What we had here were 10 point defects in crystals that contain aluminium, and for each of them we calculated the outward shift of the neighbours and defect formation energy with SevenNet-0, using SevenNet.

```
crystal,crystal structure,defect,mean outward shift of neighbours (Å),defect formation energy (eV)
BaAl2Se2S2,Cccm,"Se vacancy, cell of 41 atoms",0.3,2.926
AlGa2As3,Cm,"Ga vacancy (site 2 of 4), cell of 23 atoms",-0.3,2.174
Zr6Al2Fe,P-62m,"Fe-on-Al antisite, cell of 27 atoms",-0.1,0.774
AlFe2B2,Cmmm,"Al-on-Fe antisite, cell of 25 atoms",0.1,0.845
AlAs,Pa-3,"As vacancy, cell of 31 atoms",-0.2,1.571
Zr6Al16Co7,Fm-3m,"Zr-on-Co antisite (site 1 of 2), cell of 29 atoms",0.2,2.030
Al3CuPt,P-3m1,"Cu vacancy, cell of 29 atoms",0.0,0.582
Hf2AlW2C3,P-3m1,"W-on-Hf antisite (3-fold site), cell of 48 atoms",0.0,1.034
Al4Sb2AsP,R3m,"Sb vacancy (site 1 of 2), cell of 31 atoms",-0.4,2.050
AlGa2Bi3,P3m1,"Bi-on-Ga antisite (site 2 of 2), cell of 24 atoms",0.2,0.357
```

Put side by side, outward shift of the neighbours and defect formation energy showed no clear relation for these crystals. Among the 3 crystals that contain arsenic, the average outward shift of the neighbours was −0.3 Å, against 0.1 Å among all the others. The Se vacancy in BaAl2Se2S2 stood out with the largest outward shift of the neighbours of the set, 0.3 Å, and the Sb vacancy in Al4Sb2AsP with the smallest outward shift of the neighbours, −0.4 Å.

The defects were neutral, and their energies were for atoms exchanged with the pure elements.